The table below lists the minimum optical phonon frequency and basal-plane lattice thermal conductivity at 300 K of 16 crystals of space group I-4, all calculated with r2SCAN in the unnamed code.

```
crystal     min. optical phonon at Γ (cm⁻¹)  basal-plane lattice thermal conductivity at 300 K (W/(m K))
Zr2TiGeO8                            153.89                                                          6.9
Zn2SiGeAs4                            77.94                                                         19.4
GaCuHg2Te4                            27.40                                                          1.5
ZnCu2PbSe4                            58.23                                                          5.0
Al4GaP5                              142.69                                                         43.4
Zn2SiGeSb4                            57.46                                                         17.2
ZnCu2GeTe4                            56.78                                                          9.6
Cu2ZnSnS4                             77.15                                                          9.4
In2CuAgTe4                            39.80                                                          3.5
GaCuHg2Se4                            28.71                                                          1.1
Cd2GeSnAs4                            45.37                                                          7.7
ZnCu2PbS4                             72.75                                                          6.5
Al4GaSb5                              79.44                                                         39.9
Al4GaAs5                             108.64                                                         47.2
ZnCu2GeSe4                            62.39                                                          6.2
Al2CuAgTe4                            44.63                                                          4.0
```

At the top end of the minimum optical phonon frequency range sits Zr2TiGeO8 with 153.89 cm⁻¹, and at the bottom end sits GaCuHg2Te4 with 27.40 cm⁻¹. There is a general tendency for the minimum optical phonon frequency to be higher in crystals whose basal-plane lattice thermal conductivity at 300 K is higher. Counterexample: Zn2SiGeAs4, basal-plane lattice thermal conductivity at 300 K 19.4 W/(m K), minimum optical phonon frequency 77.94 cm⁻¹, against Zr2TiGeO8, basal-plane lattice thermal conductivity at 300 K 6.9 W/(m K), minimum optical phonon frequency 153.89 cm⁻¹. The basal-plane lattice thermal conductivity at 300 K is higher for Zn2SiGeAs4, the minimum optical phonon frequency lower.